## Crystals that contain hafnium: mean nearest-neighbour distance, formation energy and density

For 7 crystals that contain hafnium, the table reports the mean nearest-neighbour distance, formation energy and density. These are calculated values: UPET was used with PET-OMAD-S throughout. Unlike the other columns, the mean atomic mass was not calculated but taken from the formula of each crystal.

```
crystal           mean nearest-neighbour distance (Å)  mean atomic mass (u)  formation energy (eV/atom)  density (g/cm³)
Hf3N4 (I-43d)                                  2.0411                 84.50                      -1.560              9.3
ZrHf3S8 (I-42m)                                2.4802                 73.60                      -1.378              6.1
Hf5TiMo2N4 (C2)                                2.1161                 99.02                      -1.153             11.8
Hf2S (P6_3/mmc)                                2.5971                129.68                      -1.121             11.4
HfPd3 (P6_3/mmc)                               2.7742                124.44                      -0.891             13.4
BaHfInSi2 (Cmmm)                               2.7471                 97.36                      -0.301              6.9
ZrHfV4 (Cm)                                    2.6471                 78.91                       0.037              8.3
```

In most cases, a crystal whose mean nearest-neighbour distance is larger also has a formation energy that is higher, although there are exceptions. HfPd3 and ZrHfV4 go against this tendency. The mean nearest-neighbour distance of HfPd3 (2.7742 Å) is larger than that of ZrHfV4 (2.6471 Å), yet its formation energy (-0.891 eV/atom) is lower than the formation energy of ZrHfV4 (0.037 eV/atom).